# Density, formation energy and mean nearest-neighbour distance, crystals that contain hafnium

Calculated with PBEsol in VASP: density, formation energy and mean nearest-neighbour distance for 17 crystals that contain hafnium.

| crystal | structure | density (g/cm³) | formation energy (eV/atom) | mean nearest-neighbour distance (Å) |
|---|---|---|---|---|
| HfNbCl6 | Fm-3m | 3.51 | -1.3616 | 2.42 |
| HfMoS5 | Pmn2_1 | 4.09 | -0.6044 | 2.31 |
| HfGePbO6 | P2 | 4.68 | -1.8131 | 1.84 |
| HfBe7 | P-6m2 | 4.77 | 0.2800 | 2.29 |
| CaHfTiSnO6 | F-43m | 6.36 | -2.8489 | 2.12 |
| KScHf2O6 | Pmm2 | 6.57 | -3.2181 | 2.09 |
| ZrHfVGeO8 | I-4 | 6.97 | -2.8490 | 1.85 |
| ZrHfSn2O6 | P4/mmm | 7.20 | -2.4704 | 2.22 |
| HfMoO4 | P2_1/c | 7.93 | -2.7013 | 2.02 |
| MgHf4Al6Au | C2/m | 8.74 | -0.4164 | 2.77 |
| HfNb7N8 | P2/m | 9.20 | -1.3222 | 2.17 |
| ZrHfIn2 | P2_1/m | 9.33 | -0.1454 | 2.84 |
| Hf4Al3C6 | P6_3/mmc | 9.38 | -0.7044 | 2.14 |
| HfGa2 | P6/mmm | 10.43 | -0.3756 | 2.55 |
| HfTaVN3 | P-6 | 11.60 | -1.3098 | 2.09 |
| ZrHf3N4 | C2/c | 12.39 | -1.9849 | 2.24 |
| HfTa3C4 | Pm-3m | 14.24 | -0.7779 | 2.24 |

The mean nearest-neighbour distance of ZrHfIn2, 2.84 Å, is the largest in the table. That of HfGePbO6, 1.84 Å, is the smallest. Formation energy tends to be higher where mean nearest-neighbour distance is larger. Compare ZrHfSn2O6 and HfTaVN3. ZrHfSn2O6 has a larger mean nearest-neighbour distance (2.22 Å vs 2.09 Å), but its formation energy is lower: -2.4704 eV/atom vs -1.3098 eV/atom. With mean nearest-neighbour distance at 2.12 Å for CaHfTiSnO6 and 2.14 Å for Hf4Al3C6, formation energy still separates them: -2.8489 eV/atom and -0.7044 eV/atom.